The table lists substitution energy, change in volume per atom and distance to the site's neighbours for 18 point defects in crystals that contain phosphorus, calculated with PBEsol in GPAW 26.7.0.

```
crystal      crystal structure                                                              defect  substitution energy (eV)  change in volume (%)  mean distance to neighbours (Å)
Al2AsP                     R3m                                          Ge-doped, cell of 28 atoms                       2.0                 0.335                            2.443
Al2B3P5                     Cm                                          Hg-doped, cell of 30 atoms                       1.7                 4.636                            2.434
AlIn3As2P2                Cmm2                                          Sn-doped, cell of 32 atoms                       1.7                 1.446                            2.688
In3As2P                   P3m1                                          Si-doped, cell of 24 atoms                       1.5                 0.252                            2.565
Al3In3AsP5                P3m1                                          Pb-doped, cell of 48 atoms                       1.4                 0.675                            2.683
Al6As5P                     Pm                                          Zn-doped, cell of 24 atoms                       1.3                −0.362                            2.413
SrZn2P2                  P-3m1                                          In-doped, cell of 30 atoms                       1.1                 1.946                            2.561
Al3In2As3P2                R3m                                          Te-doped, cell of 30 atoms                       1.0                 2.608                            2.733
Na4PBr                    R-3m                                          Te-doped, cell of 24 atoms                       1.0                −0.469                            3.131
In3AsP2                  P-3m1                                          Si-doped, cell of 24 atoms                       1.0                 0.550                            2.770
BaIr2P2                 I4/mmm                                           S-doped, cell of 25 atoms                       0.9                −0.170                            2.470
AlP                zinc blende                                          In-doped, cell of 32 atoms                       0.8                 1.246                            2.514
Zn2SiGeP4                  I-4                                          Sn-doped, cell of 32 atoms                       0.7                 2.204                            2.475
Al3In2AsP4                Imm2                                          Hf-doped, cell of 30 atoms                       0.5                −0.072                            2.526
Al3SbAsP                  P3m1                                          Se-doped, cell of 24 atoms                       0.4                 1.151                            2.595
WP2                     Cmc2_1                                           S-doped, cell of 36 atoms                       0.3                −0.019                            2.167
Al4As3P                   Pmm2  S-doped, −2.4% biaxial strain in the (001) plane, cell of 32 atoms                       0.3                −0.108                            2.421
ZnGeP2                   I-42d                                          As-doped, cell of 32 atoms                       0.2                 0.779                            2.418
```

The change in volume per atom ranges from −0.469 % for Te-doped Na4PBr to 4.636 % for Hg-doped Al2B3P5. No pattern connecting substitution energy and change in volume per atom emerges from this table.

The defects are neutral, and their energies are for atoms exchanged with the pure elements.